Mean nearest-neighbour distance and density calculated for crystals that contain nickel

We report here the mean nearest-neighbour distance and density of 11 crystals that contain nickel, as calculated at the LAK level in VASP 6.6.1.

| crystal | mean nearest-neighbour distance (Å) | density (g/cm³) |
|---|---|---|
| TaNi3 (I4/mmm) | 2.585 | 11.756 |
| InNi2 (P6_3/mmc) | 2.558 | 8.879 |
| NbNi3 (I4/mmm) | 2.600 | 8.737 |
| VNi3 (I4/mmm) | 2.504 | 8.268 |
| NiGe (Pnma) | 2.358 | 7.831 |
| YNiGe3 (Cmmm) | 2.488 | 6.534 |
| Al4Ni3Rh (Im-3m) | 2.536 | 6.399 |
| NiSiGe (half-Heusler) | 2.426 | 6.022 |
| NiRu3Si8 (Pm-3m) | 2.344 | 5.562 |
| Co3Ni2Si10 (I4/mmm) | 2.309 | 4.956 |
| CoNi2Si6 (Immm) | 2.314 | 4.921 |

A higher density is, on the whole, accompanied by a larger mean nearest-neighbour distance. The comparison of NiGe with Al4Ni3Rh runs counter to this trend. Although NiGe has the higher density of the two (7.831 g/cm³ against 6.399 g/cm³), its mean nearest-neighbour distance is smaller (2.358 Å against 2.536 Å).